This brief covers 10 crystals that contain zirconium. Their minimum direct gaps were calculated with WC, run in GPAW. The geometries used were relaxed with r2SCAN in advance. Unlike the other columns, the mean atomic mass comes from the formula alone.

```
crystal     structure  mean atomic mass (u)  minimum direct gap (eV)
Cs2ZrI3Br3        R3m                   109                      2.0
ZrTiSn2O6        P4mm                    47                      1.9
CaZrHfPbO6      F-43m                    61                      3.1
ZrSiO4       I4_1/amd                    31                      4.9
ZrGeO4         P2_1/c                    38                      2.5
ZrSnPb2Se6         Cm                   110                      0.9
Rb2ZrCl6        Fm-3m                    53                      3.4
ZrTiPb2O6        P4mm                    65                      2.1
ZrHfO4           R-3m                    56                      3.6
Zr2SiGeO8         I-4                    34                      4.2
```

Of all the entries, ZrSiO4 has the largest minimum direct gap, at 4.9 eV. The smallest minimum direct gap, 0.9 eV, is found for ZrSnPb2Se6. Where the mean atomic mass is higher, the minimum direct gap is mostly smaller. CaZrHfPbO6 and ZrTiSn2O6 run against this: CaZrHfPbO6 has the higher mean atomic mass (61 u against 47 u), yet its minimum direct gap is larger, 3.1 eV against 1.9 eV. Averaged over the 3 crystals that contain lead, the minimum direct gap is 2.0 eV. The remaining crystals average 3.2 eV.

Calculations of this kind do not show whether all of these crystals can be made, and some exist only on paper.